Below are 10 crystals of space group Pmm2, each with its density of states near the Fermi level, mean nearest-neighbour distance and formation energy as calculated with PBEsol in VASP 6.6.1.

```
crystal     DOS within 0.2 eV of the Fermi level (states/eV per atom)  mean nearest-neighbour distance (Å)  formation energy (eV/atom)
Si5C3                                                             0.2                                1.936                        0.50
ZrSiSnC                                                           0.7                                2.173                        0.30
ZrSi3Ge3C                                                         0.2                                2.177                        0.08
NbV2NiSi4                                                         0.5                                2.437                       -0.41
MnFeCoNi                                                          1.2                                2.442                        0.00
TiAlNi6                                                           0.8                                2.470                       -0.43
GaCu6Si                                                           0.3                                2.525                       -0.12
TaNbAs2                                                           0.2                                2.607                       -0.67
TiNbAl2Cu4                                                        0.7                                2.624                       -0.13
ZrTaGe2                                                           0.5                                2.775                       -0.36
```

The 3 crystals that contain nickel have a mean density of states near the Fermi level of 0.8 states/eV per atom. The others average 0.4 states/eV per atom. No clear link between the density of states near the Fermi level and the mean nearest-neighbour distance shows up in these rows.